Calculations with PET-OMat-S in UPET provided the distance to the site's neighbours, substitution energy and change in volume per atom of 12 point defects in crystals that contain carbon, which are listed in the table below.

| crystal | crystal structure | defect | mean distance to neighbours (Å) | substitution energy (eV) | change in volume (%) |
|---|---|---|---|---|---|
| Ta2Nb3C5 | R-3m | W-doped, cell of 40 atoms | 2.2247 | 1.759 | -0.3 |
| HfSiC2 | P3m1 | P-doped, cell of 32 atoms | 2.1643 | 1.435 | 2.9 |
| SiC | zinc blende | Al-doped, cell of 32 atoms | 1.9995 | 1.413 | 1.3 |
| Nb2AlC | R-3m | P-doped, cell of 28 atoms | 2.3549 | 1.205 | 2.9 |
| YC2 | I4/mmm | Hf-doped, cell of 24 atoms | 2.5135 | 1.082 | -3.2 |
| HfMoC | P31m | B-doped, cell of 27 atoms | 2.2475 | 0.631 | 0.7 |
| HfNbW2C3 | R3m | Mo-doped, cell of 28 atoms | 2.1585 | 0.486 | -0.8 |
| Si2Ge3C | P3m1 | Ga-doped, cell of 24 atoms | 2.3845 | 0.264 | 0.2 |
| Hf5VC2N4 | Cm | Ti-doped, cell of 36 atoms | 2.2315 | 0.234 | -0.6 |
| GeCS4 | I-4 | In-doped, cell of 30 atoms | 2.5050 | 0.003 | 2.3 |
| MgNi3C | Pm-3m | B-doped, cell of 35 atoms | 1.9505 | -0.574 | 0.6 |
| HfTiSiC | Pmc2_1 | B-doped, cell of 32 atoms | 2.0893 | -1.292 | 0.6 |

Here the distance to the site's neighbours varies without clear regard to the change in volume per atom. Of all entries, Hf-doped YC2 shows the largest distance to the site's neighbours and B-doped MgNi3C the smallest, with values of 2.5135 Å and 1.9505 Å. All defects are treated as neutral, with energies given for atoms exchanged with the pure elements.